For 13 crystals that contain phosphorus, the table gives the band gap, volume per atom and density that r2SCAN calculations in VASP yield.

```
crystal,structure,band gap (eV),volume per atom (Å³),density (g/cm³)
In6SbAsP4,Pm,0.20,27.6,5.1
AlGaIn2SbP3,Pmm2,0.64,24.9,4.5
Al2In3AsP4,R3m,1.70,24.0,4.1
Al4InP5,R3m,1.40,21.5,2.9
Ga3AsP2,Cc,1.76,21.0,4.6
CdP4,P2_1/c,0.64,20.6,3.8
Al3GaP4,P-43m,1.95,20.4,2.8
Sc4AsP3,Pm-3m,0.00,19.3,3.7
Mo3As2P,P-62c,0.00,15.6,8.3
MgCuP,Pnma,0.21,14.6,4.5
CoPdAsP,Pmm2,0.00,14.5,7.8
Ti3CuAgP6TeO24,R3,0.95,13.0,3.6
B5As2P3,Imm2,1.27,12.4,4.0
```

In this table, the band gap and the volume per atom show no clear relation.